### Crystals that contain tantalum: densities of states near the Fermi level

I calculated the densities of states near the Fermi level of 16 crystals that contain tantalum with r2SCAN in GPAW 26.7.0, and the table below lists the results. The geometries come from an earlier relaxation with PBEsol. Mean atomic masses follow from the formulas and are given here only for comparison.

| crystal | DOS within 0.2 eV of the Fermi level (states/eV per atom) | mean atomic mass (u) |
|---|---|---|
| TaNbC2 (R-3m) | 0.320 | 74.5 |
| TaGaNi3Cu3 (Pmmm) | 0.856 | 77.2 |
| TaCrN2 (Pmm2) | 0.456 | 65.2 |
| TaC (zinc blende) | 0.318 | 96.5 |
| TaP4 (P4/mmm) | 0.388 | 61.0 |
| TaIrWMo (F-43m) | 0.971 | 163.2 |
| TiTaNbC3 (Imm2) | 0.296 | 59.6 |
| TaMo3CN3 (P3m1) | 0.550 | 65.4 |
| HfTaC2 (P4/mmm) | 0.247 | 95.9 |
| K2TaCl6 (Fm-3m) | 0.818 | 52.4 |
| TaNbMo2 (Heusler) | 0.561 | 116.4 |
| Ta3Nb3Al2 (R32) | 1.307 | 109.4 |
| TaNbC2 (P-3m1) | 0.387 | 74.5 |
| TaCo7 (P4/mmm) | 0.692 | 74.2 |
| TaSiGe (P3_212) | 0.355 | 93.9 |
| TaSi2 (P6_222) | 0.339 | 79.0 |

Ta3Nb3Al2 has the highest density of states near the Fermi level in the table, 1.307 states/eV per atom, and HfTaC2 the lowest, 0.247 states/eV per atom. The mean atomic mass and the density of states near the Fermi level appear unrelated here. Averaged over the 6 crystals that contain carbon, the density of states near the Fermi level is 0.353 states/eV per atom. For the rest it is 0.674 states/eV per atom.